Calculated mean nearest-neighbour distance, formation energy and density of crystals that contain silicon

For 10 crystals that contain silicon we calculated the mean nearest-neighbour distance, formation energy and density with SevenNet-0, using SevenNet, and collected the results in the table below.

| crystal | mean nearest-neighbour distance (Å) | formation energy (eV/atom) | density (g/cm³) |
|---|---|---|---|
| Si5GeC6 (P3m1) | 1.903 | −0.16 | 3.660 |
| Cd2SiO4 (Imma) | 1.936 | −1.64 | 6.080 |
| Co4Si3Ge (R3) | 2.337 | −0.52 | 7.245 |
| Pt8Si7Ge (Cm) | 2.434 | −0.65 | 12.117 |
| Cr2WSi6 (C222) | 2.471 | −0.39 | 6.703 |
| YRu2ReSi2 (Cmmm) | 2.570 | −0.57 | 8.989 |
| TiPtSiGe (Pm) | 2.570 | −0.58 | 8.705 |
| FeCu2SiTe4 (Fmm2) | 2.592 | −0.06 | 5.573 |
| SrSi2 (P4_132) | 2.692 | −0.38 | 3.376 |
| SiSn3 (P-4m2) | 2.698 | 0.12 | 5.027 |

The density and the formation energy mostly move in opposite directions: a higher density usually comes with a lower formation energy. YRu2ReSi2 and Cd2SiO4 are an example where the tendency fails: the density of YRu2ReSi2 is higher (8.989 g/cm³ against 6.080 g/cm³), and still its formation energy, −0.57 eV/atom, is higher than the −1.64 eV/atom found for Cd2SiO4. FeCu2SiTe4 and SrSi2 also go against the tendency. The density of FeCu2SiTe4 is 5.573 g/cm³ and that of SrSi2 is 3.376 g/cm³, while their formation energies are −0.06 eV/atom and −0.38 eV/atom, so the formation energy of FeCu2SiTe4 is higher. Pt8Si7Ge has the highest density in the table, at 12.117 g/cm³. The lowest density belongs to SrSi2, at 3.376 g/cm³.

Calculations of this kind do not tell us whether all of these crystals can actually be made. Some of them exist only on paper.